## Table of shear modulus and volume per atom for crystals of three elements

The table lists the shear modulus and volume per atom of 12 crystals of three elements, calculated with GFN1-xTB in tblite. The mean atomic mass is not a calculated result but follows directly from the formula.

\begin{tabular}{lrrr}
\hline
crystal & mean atomic mass (u) & shear modulus (GPa) & volume per atom (Å³) \\
\hline
Ga3InAs4 (P-4m2) & 78.0 & 23 & 24.35 \\
LiW3S6 (P-3m1) & 75.1 & 42 & 15.59 \\
Si4Ge7Sn3 (R3m) & 69.8 & 28 & 25.11 \\
GaIn2P3 (P3m1) & 65.4 & 30 & 24.87 \\
Si4GeSn (Pmma) & 50.6 & 33 & 23.81 \\
AlGa2P3 (Imm2) & 43.2 & 38 & 22.10 \\
Si3PbC4 (Pmm2) & 42.4 & 113 & 12.45 \\
Si3PbC4 (P3m1) & 42.4 & 108 & 12.61 \\
HfTi7N8 (P2/m) & 39.1 & 108 & 9.25 \\
Ti4MoC5 (R-3m) & 34.7 & 128 & 9.93 \\
TiV2C3 (Immm) & 31.0 & 124 & 8.87 \\
Si5SnN8 (F-43m) & 26.5 & 132 & 9.44 \\
\hline
\end{tabular}

The shear modulus and the mean atomic mass tend to run in opposite directions: a higher shear modulus usually comes with a lower mean atomic mass. LiW3S6 does not follow this tendency: its shear modulus is higher than that of GaIn2P3 (42 GPa compared with 30 GPa), yet its mean atomic mass is higher (75.1 u compared with 65.4 u).